### Calculated bulk modulus, transverse speed of sound and volume per atom of crystals that contain gallium

For 7 crystals that contain gallium, we worked out the bulk modulus, transverse speed of sound and volume per atom. The method was PBEsol, and the program was VASP. The table shows the values.

| crystal | bulk modulus (GPa) | transverse speed of sound (km/s) | volume per atom (Å³) |
|---|---|---|---|
| Sc2GaInO6 (P-3m1) | 167.8 | 2.958 | 12.18 |
| Ga2InN3 (I-4m2) | 167.1 | 3.566 | 12.64 |
| ScGaCu2O4 (R-3m) | 154.0 | 3.053 | 11.79 |
| AlGa2InS6 (R3) | 91.1 | 2.766 | 18.66 |
| Ga2AgAsSeS (C222_1) | 64.5 | 2.174 | 22.66 |
| Ga4SbAs3 (P6_3mc) | 62.9 | 2.653 | 24.08 |
| BaMgGa3 (I-4m2) | 48.0 | 2.490 | 23.00 |

Crystals with a larger volume per atom mostly have a lower bulk modulus. This is a trend, not a strict rule. Compare Sc2GaInO6 with ScGaCu2O4. The volume per atom is larger for Sc2GaInO6 (12.18 Å³) than for ScGaCu2O4 (11.79 Å³). But the bulk modulus of Sc2GaInO6 (167.8 GPa) is higher than that of ScGaCu2O4 (154.0 GPa). Taking only the 3 crystals that contain indium, the mean bulk modulus is 142.0 GPa. Taking all the others, it is 82.3 GPa.